# Basal-plane product of resistivity and mean free path and maximum atomic spin moment for crystals of space group P-6m2

Below you will find 7 crystals of space group P-6m2. Their basal-plane product of resistivity and mean free path and maximum atomic spin moment were computed with PBE in VASP 6.6.1.

```
crystal  basal-plane product of resistivity and mean free path (×10⁻¹⁶ Ω m²)  max. spin moment of an atom (μB)
TiCo2Ag                                                                  8.1                             0.693
AlCo3                                                                    7.9                             1.652
Co3Ir                                                                    6.5                             1.717
Ni2CuPt                                                                  6.4                             0.590
Co2NiCu                                                                  6.3                             1.670
Co2CuAg                                                                  6.2                             1.745
CoNi2Cu                                                                  5.7                             1.740
```

If you compare pairs of crystals, the one with the larger maximum atomic spin moment mostly has the smaller basal-plane product of resistivity and mean free path. An example that breaks the pattern: AlCo3 (maximum atomic spin moment 1.652 μB, basal-plane product of resistivity and mean free path 7.9 ×10⁻¹⁶ Ω m²) and Ni2CuPt (maximum atomic spin moment 0.590 μB, basal-plane product of resistivity and mean free path 6.4 ×10⁻¹⁶ Ω m²). Although the maximum atomic spin moment of AlCo3 is larger, its basal-plane product of resistivity and mean free path is larger.